# Computed maximum atomic spin moment and maximum gap near the Fermi level for a set of point defects in crystals that contain oxygen

The table below summarises the maximum atomic spin moment and maximum gap near the Fermi level of 16 point defects in crystals that contain oxygen. All values were obtained from r2SCAN calculations performed in VASP. The calculations employ structures relaxed in advance with PBE.

<table>
<tr><th>crystal</th><th>crystal structure</th><th>defect</th><th>max. spin moment of an atom (μB)</th><th>max. gap near the Fermi level (eV)</th></tr>
<tr><td>SrTiO3</td><td>cubic perovskite</td><td>Ti-on-Sr antisite, cell of 40 atoms</td><td>1.7</td><td>1.9</td></tr>
<tr><td>Li2TaNbO6</td><td>R3</td><td>Nb vacancy, cell of 39 atoms</td><td>0.9</td><td>1.8</td></tr>
<tr><td>SiGeN2O</td><td>Cm</td><td>Ge vacancy, cell of 29 atoms</td><td>0.7</td><td>2.4</td></tr>
<tr><td>MoBr2O2</td><td>–</td><td>25% Cl, sheet</td><td>0.7</td><td>0.9</td></tr>
<tr><td>Mg2Zn3O5</td><td>R-3m</td><td>Cu-doped, cell of 40 atoms</td><td>0.6</td><td>0.8</td></tr>
<tr><td>AlGa3O6</td><td>Cm</td><td>N-doped, cell of 30 atoms</td><td>0.6</td><td>2.4</td></tr>
<tr><td>Zr2SiGeO8</td><td>Cmm2</td><td>Zr vacancy (site 2 of 2), cell of 23 atoms</td><td>0.6</td><td>2.1</td></tr>
<tr><td>ZrO2</td><td>P2_1/c</td><td>12.5% N</td><td>0.5</td><td>2.3</td></tr>
<tr><td>Mg2B2O5</td><td>P-1</td><td>12.5% Ga</td><td>0.5</td><td>3.1</td></tr>
<tr><td>Zn2SnO4</td><td>spinel</td><td>12.5% N</td><td>0.4</td><td>0.4</td></tr>
<tr><td>Si2GeO6</td><td>C2</td><td>25% Al</td><td>0.2</td><td>4.6</td></tr>
<tr><td>SrTi2PbO6</td><td>P4mm</td><td>25% Bi</td><td>0.2</td><td>0.7</td></tr>
<tr><td>SiGeO4</td><td>I-4</td><td>In-doped, +2.25% biaxial strain in the (001) plane, cell of 24 atoms</td><td>0.2</td><td>4.2</td></tr>
<tr><td>BaZrO3</td><td>R-3m</td><td>14.3% Bi, −2% biaxial strain in the (111) plane</td><td>0.2</td><td>1.8</td></tr>
<tr><td>LiAsO3</td><td>R-3</td><td>25% Sn</td><td>0.2</td><td>3.0</td></tr>
<tr><td>AlGaIn2O6</td><td>P-6m2</td><td>Hg-doped, cell of 30 atoms</td><td>0.1</td><td>1.5</td></tr>
</table>

The data provide no clear evidence of a correlation between the maximum gap near the Fermi level and the maximum atomic spin moment.